# Calculated change in volume per atom and distance to the site's neighbours of point defects in crystals that contain platinum

For 9 point defects in crystals that contain platinum, the table gives the change in volume per atom and distance to the site's neighbours, all calculated in UPET at the PET-OMAD-S level.

\begin{tabular}{lrrrr}
\hline
crystal & crystal structure & defect & change in volume (\%) & mean distance to neighbours (Å) \\
\hline
La8Pt5Ir & I-4 & 6.25\% Hf & -1.407 & 2.71 \\
PdPt3Si2Ge2 & Pm & 25\% Ga & -0.430 & 2.64 \\
Ni2Pt2Si3Ge & Pm & 12.5\% Pd & -0.148 & 2.63 \\
Zn3Pt3Ge2 & Pm & 16.7\% Mg & -0.096 & 2.69 \\
PtSb & NiAs type & Ag-doped, cell of 32 atoms & 0.672 & 2.81 \\
V3Pt & Pm-3n & Nb-doped, cell of 32 atoms & 1.163 & 2.81 \\
PtSn & NiAs type & 25\% Ag & 3.031 & 2.83 \\
PtSi & Pnma & 12.5\% Sn & 3.883 & 2.74 \\
Zn3Al2Pt3 & Pm & Pb-doped, cell of 32 atoms & 4.379 & 2.95 \\
\hline
\end{tabular}

Pb-doped Zn3Al2Pt3 comes out on top for change in volume per atom with 4.379 %, while La8Pt5Ir with 6.25% Hf sits at the bottom with −1.407 %. There is a general tendency here: the distance to the site's neighbours is mostly larger where the change in volume per atom is larger.

Ni2Pt2Si3Ge with 12.5% Pd and La8Pt5Ir with 6.25% Hf go against the trend. With −0.148 % against −1.407 %, Ni2Pt2Si3Ge with 12.5% Pd has the larger change in volume per atom, yet its distance to the site's neighbours of 2.63 Å is smaller than the 2.71 Å of La8Pt5Ir with 6.25% Hf. For the 3 crystals that contain germanium, the mean change in volume per atom comes to −0.225 %. The remaining crystals average 1.954 %.